Calculated maximum atomic spin moments of crystals of space group P-6m2

Below are maximum atomic spin moments for 8 crystals of space group P-6m2, as obtained from calculations with WC in GPAW. The crystal structures were relaxed with PBE beforehand. Unlike the other columns, the mean atomic mass does not come from the calculations but from the formula.

| crystal | max. spin moment of an atom (μB) | mean atomic mass (u) |
|---|---|---|
| Al2TlCuO4 | 0.1 | 48.24 |
| Co6WMo | 0.3 | 79.17 |
| LiCo6B4 | 0.3 | 36.71 |
| LiCo6Bi4 | 1.2 | 108.77 |
| Fe2TeSe | 2.1 | 79.57 |
| FeCo9 | 2.2 | 58.62 |
| AlInFe2Cu2 | 2.3 | 63.43 |
| MnMoN2 | 2.6 | 44.73 |

Of all entries, MnMoN2 shows the largest maximum atomic spin moment (2.6 μB) and Al2TlCuO4 the smallest (0.1 μB). Sorting the entries by mean atomic mass does not produce any clear trend in maximum atomic spin moment.